# Crystals of space group R-3: Poisson's ratio, mean nearest-neighbour distance and longitudinal speed of sound

All entries are calculated values: the Poisson's ratio, mean nearest-neighbour distance and longitudinal speed of sound of 8 crystals of space group R-3, computed with SevenNet-l3i5 using SevenNet.

```
crystal    Poisson's ratio  mean nearest-neighbour distance (Å)  longitudinal speed of sound (km/s)
La2TiPbO6           0.3166                                 2.13                               4.474
TaNbAg2O6           0.3394                                 2.10                               5.658
TaAg2SbO6           0.3155                                 2.09                               5.787
Li2NbBiO6           0.2731                                 2.00                               5.958
Li2NbVO6            0.2617                                 1.93                               7.697
Al3InO6             0.2555                                 1.90                               8.049
Al3GaO6             0.2450                                 1.88                               8.666
ZnGeH6              0.2685                                 1.68                               3.872
```

Poisson's ratio and mean nearest-neighbour distance are positively correlated in this set: crystals whose Poisson's ratio is higher mostly have a larger mean nearest-neighbour distance. Compared with Al3InO6, ZnGeH6 combines a higher Poisson's ratio (0.2685 versus 0.2555) with a smaller mean nearest-neighbour distance (1.68 Å versus 1.90 Å), contrary to the tendency stated above. The Poisson's ratio ranges from 0.2450 for Al3GaO6 to 0.3394 for TaNbAg2O6.

Whether each of these crystals can actually be made is not established by such calculations. Some are known only on paper.